**The density of states near the Fermi level, density, maximum atomic spin moment and mean nearest-neighbour distance of crystals of space group I4mm that contain oxygen**

The table covers 15 crystals of space group I4mm that contain oxygen. For each one it lists the density of states near the Fermi level, density, maximum atomic spin moment and mean nearest-neighbour distance, as calculated in VASP 6.6.1 with PBE.

```
crystal,DOS within 0.2 eV of the Fermi level (states/eV per atom),density (g/cm³),max. spin moment of an atom (μB),mean nearest-neighbour distance (Å)
SmCuBiO4,0.729,8.3,4.947,2.166
PrInPdO4,0.626,7.6,1.667,2.165
LaSmCuO4,0.766,7.1,4.919,2.192
LaNdCuO4,0.806,7.0,2.670,2.192
SmYCuO4,0.761,6.7,4.925,2.133
SrCaIrO4,0.478,6.7,0.375,2.098
Fe2NiNO,0.829,6.5,3.450,1.938
NaLuVO4,0.518,6.5,0.752,1.974
LaYMnO4,0.359,6.3,3.232,2.080
KLaMoO4,0.303,5.6,1.108,2.128
KLaCrO4,0.704,5.2,1.896,2.096
SrCaRuO4,0.471,5.2,0.185,2.088
RuWO5,0.557,5.0,0.659,1.865
NaYVO4,0.509,4.6,0.750,1.994
VWO5,0.333,4.4,0.205,1.831
```

On the whole, density of states near the Fermi level and maximum atomic spin moment move in the same direction here. Crystals with a higher density of states near the Fermi level mostly show a larger maximum atomic spin moment. RuWO5 and LaYMnO4 run against this: RuWO5 has the higher density of states near the Fermi level (0.557 states/eV per atom against 0.359 states/eV per atom), yet its maximum atomic spin moment is smaller (0.659 μB against 3.232 μB). Another pair that goes against the trend is SrCaIrO4 and KLaMoO4. The density of states near the Fermi level of SrCaIrO4 is higher, 0.478 states/eV per atom versus 0.303 states/eV per atom, but its maximum atomic spin moment of 0.375 μB is smaller than the 1.108 μB of KLaMoO4.